This table holds 6 films that contain barium. Each row gives the ionisation energy and minimum direct gap, calculated with HISS in the unnamed code. Before these calculations we relax all structures with HSE06.

```
crystal,crystal structure,film,ionisation energy (eV),minimum direct gap (eV)
Ba3ZnN2O(110),P4/mmm,5.7 Å,2.797,1.7
Ba2HfSe4(100),I4/mmm,5.1 Å,5.493,2.9
BaTiS4(001),C2/c,11.1 Å,6.136,2.8
Ba2ZnAsN(010),P2_1/m,4.1 Å,2.677,1.5
BaMoO4(001),I4_1/a,9.5 Å,8.710,6.4
Ba3MoO6(010),C2/m,6.0 Å,5.603,4.1
```

The ionisation energy of BaMoO4(001) is 8.710 eV. This is the highest value here. The lowest value belongs to Ba2ZnAsN(010), at 2.677 eV. The table shows a trend. The minimum direct gap is usually larger in crystals whose ionisation energy is higher. An exception is BaTiS4(001) against Ba2HfSe4(100). Its ionisation energy is higher (6.136 eV against 5.493 eV), yet its minimum direct gap is smaller (2.8 eV against 2.9 eV).